For 9 crystals that contain chlorine, the mean nearest-neighbour distance and density were calculated with PET-OMAD-S in UPET. The results are given below. The mean atomic mass is computed from the formula and is not an output of the calculations.

| crystal | structure | mean nearest-neighbour distance (Å) | mean atomic mass (u) | density (g/cm³) |
|---|---|---|---|---|
| Sc3Si2Cl | P-3m1 | 2.6582 | 38 | 3.19 |
| K2SnCl6 | Fm-3m | 2.6804 | 46 | 2.76 |
| Ba4Cl5F3 | P-43m | 2.9740 | 65 | 3.90 |
| Cs2TeCl6 | Fm-3m | 2.8061 | 67 | 3.54 |
| Ag5Cl4F | I4/mmm | 2.5087 | 70 | 5.70 |
| CsCdCl3 | cubic perovskite | 2.8186 | 70 | 4.14 |
| Cs2TiBr3Cl3 | R3m | 2.6915 | 73 | 3.86 |
| Cs2TlBiCl6 | Fm-3m | 2.9777 | 89 | 4.10 |
| Cs2Pb2Br3Cl3 | Pmmm | 3.0849 | 103 | 4.49 |

Across the table, Ag5Cl4F is at the top end of the density range with 5.70 g/cm³, and K2SnCl6 is at the bottom end with 2.76 g/cm³. There is a positive tendency: where the density is higher, the mean atomic mass is usually higher. One exception is Ag5Cl4F compared with Cs2TlBiCl6. Its density of 5.70 g/cm³ exceeds the 4.10 g/cm³ of Cs2TlBiCl6, while its mean atomic mass of 70 u is lower than the 89 u of Cs2TlBiCl6. The lower density of Cs2TlBiCl6 compared with Ag5Cl4F comes from looser packing, not lighter atoms. The volume per atom is 36.128 Å³ for Cs2TlBiCl6 and 20.406 Å³ for Ag5Cl4F, while the mean atomic mass of Cs2TlBiCl6 is the higher.